### Calculated maximum atomic spin moment and density of states near the Fermi level for point defects in crystals that contain iron

In this exercise we look at 8 point defects in crystals that contain iron. Their maximum atomic spin moment and density of states near the Fermi level were calculated with LDA, using the unnamed plane-wave code, and are listed in the table.

```
crystal    crystal structure                                             defect  max. spin moment of an atom (μB)  DOS within 0.4 eV of the Fermi level (states/eV per atom)
NaFeAs                P4/nmm                       Fe vacancy, cell of 23 atoms                             0.155                                                       0.58
FeS                        –                                      25% Li, sheet                             0.719                                                       0.72
HfFe2            cubic Laves                                             25% Zr                             1.070                                                       1.24
MnFe               CsCl type                       Fe vacancy, cell of 31 atoms                             1.554                                                       1.51
FeCoO4                     –                  Cu-doped, sheet, cell of 36 atoms                             1.755                                                       0.71
Li2FeNiO4              I-4m2  Fe-on-Li antisite (site 1 of 2), cell of 32 atoms                             2.089                                                       0.65
FeCo2Pt                 C2/m                                           5.56% Ni                             2.406                                                       1.19
Fe3CoNi8                P2/m  Fe-on-Ni antisite (site 2 of 5), cell of 24 atoms                             2.632                                                       0.91
```

For the maximum atomic spin moment, the extremes are the Fe-on-Ni antisite in Fe3CoNi8 at 2.632 μB and the Fe vacancy in NaFeAs at 0.155 μB. Sorting by maximum atomic spin moment does not bring the density of states near the Fermi level into any recognisable order for this set.